Computed band gap, density and formation energy for a set of crystals that contain barium

For 8 crystals that contain barium, the band gap, density and formation energy listed here were calculated with r2SCAN+rVV10, using the unnamed code.

\begin{tabular}{lrrrr}
\hline
crystal & structure & band gap (eV) & density (g/cm³) & formation energy (eV/atom) \\
\hline
Ba2LaTaO6 & Fm-3m & 4.06 & 7.040 & -3.411 \\
BaSrTi2O6 & Pmm2 & 2.25 & 5.626 & -3.516 \\
BaSnO2 & P4mm & 1.14 & 6.639 & -2.141 \\
Ba2TaBiO6 & Amm2 & 0.81 & 7.614 & -2.704 \\
BaSrCu6O8 & Immm & 0.47 & 5.517 & -1.342 \\
BaSrSi4 & P-3m1 & 0.00 & 3.859 & -0.447 \\
Ba2TaRuO6 & Fm-3m & 0.00 & 8.212 & -2.819 \\
BaMg4Si3 & P4/mmm & 0.00 & 2.921 & -0.348 \\
\hline
\end{tabular}

Crystals with a larger band gap mostly have a lower formation energy. An exception appears with BaSnO2 and Ba2TaRuO6. Although BaSnO2 has the larger band gap (1.14 eV against 0.00 eV), its formation energy of -2.141 eV/atom is higher than the -2.819 eV/atom of Ba2TaRuO6. Across the table, the formation energy is highest for BaMg4Si3 (-0.348 eV/atom) and lowest for BaSrTi2O6 (-3.516 eV/atom). Averaged over the 3 crystals that contain tantalum, the formation energy comes to -2.978 eV/atom, while the others average -1.559 eV/atom.

Calculations of this kind do not show whether all of these crystals can be made, and some of them exist only on paper.